Calculations with LDA in VASP yielded the mean nearest-neighbour distance, ionisation energy and minimum direct gap of 11 films with (010) faces, which are listed below.

| crystal | crystal structure | film | mean nearest-neighbour distance (Å) | ionisation energy (eV) | minimum direct gap (eV) |
|---|---|---|---|---|---|
| TiZnMoO6(010) | Cm | 3.7 Å | 1.792 | 7.6 | 2.866 |
| Na2SO4(010) | Fddd | 9.5 Å | 1.720 | 6.9 | 4.722 |
| ZrHfO4(010) | Pmmn | 3.5 Å | 1.970 | 6.3 | 3.636 |
| MgZn2S3(010) | Cm | 11.5 Å | 2.289 | 6.2 | 2.547 |
| HfSnS3(010) | Pnma | 5.5 Å | 2.435 | 5.9 | 1.480 |
| Ta2O5(010) | Cmmm | 13.0 Å | 1.921 | 5.9 | 1.907 |
| GaIn2AsP2(010) | Imm2 | 6.1 Å | 2.432 | 5.1 | 0.750 |
| ZnCdSb3I(010) | Cc | 15.0 Å | 2.695 | 5.0 | 0.385 |
| AlIn2Sb2As(010) | Imm2 | 19.8 Å | 2.602 | 4.8 | 0.350 |
| LaYSc2O6(010) | Cm | 5.1 Å | 2.024 | 4.5 | 2.916 |
| K2PtS2(010) | Immm | 13.7 Å | 2.614 | 4.2 | 1.080 |

- For most of the crystals, a larger mean nearest-neighbour distance goes together with a smaller minimum direct gap.
- One departure from the trend involves ZrHfO4(010) and TiZnMoO6(010): ZrHfO4(010) has the larger mean nearest-neighbour distance of the two (1.970 Å versus 1.792 Å) but the larger minimum direct gap (3.636 eV versus 2.866 eV).
- Of all entries, ZnCdSb3I(010) shows the largest mean nearest-neighbour distance, 2.695 Å, and Na2SO4(010) the smallest, 1.720 Å.